A table of shear modulus and bulk modulus for crystals that contain nitrogen

The following table collects shear modulus and bulk modulus for 9 crystals that contain nitrogen. These are calculated values, obtained with PET-OMat-S using UPET. We should keep in mind that the mean atomic mass is taken from the formula. It is not a calculated result.

| crystal | mean atomic mass (u) | shear modulus (GPa) | bulk modulus (GPa) |
|---|---|---|---|
| Mn6Co2CN (P4/mmm) | 47.35 | 58.0 | 111.45 |
| AlGa5N6 (Pm) | 38.30 | 109.1 | 170.47 |
| InBAsN (R3m) | 53.64 | 50.1 | 109.54 |
| HfMoN2 (P312) | 75.61 | 150.0 | 286.46 |
| TiW5N6 (P-31m) | 87.59 | 233.7 | 355.89 |
| ScGa2InB4N8 (C2) | 28.41 | 117.8 | 225.32 |
| TiMo3N4 (Pm-3m) | 48.97 | 62.7 | 262.26 |
| AlGa5As5N (Pm) | 63.68 | 41.8 | 68.58 |
| Sc2AlN3 (Immm) | 26.49 | 146.5 | 209.40 |

- There is a tendency in the table for the bulk modulus to be higher where the shear modulus is higher.
- The tendency is not without exceptions. Compare Sc2AlN3 with TiMo3N4: the shear modulus of Sc2AlN3, 146.5 GPa, is higher than the 62.7 GPa of TiMo3N4, and yet the bulk modulus of Sc2AlN3, 209.40 GPa, is lower than that of TiMo3N4, 262.26 GPa.
- The shear modulus ranges from 41.8 GPa for AlGa5As5N to 233.7 GPa for TiW5N6.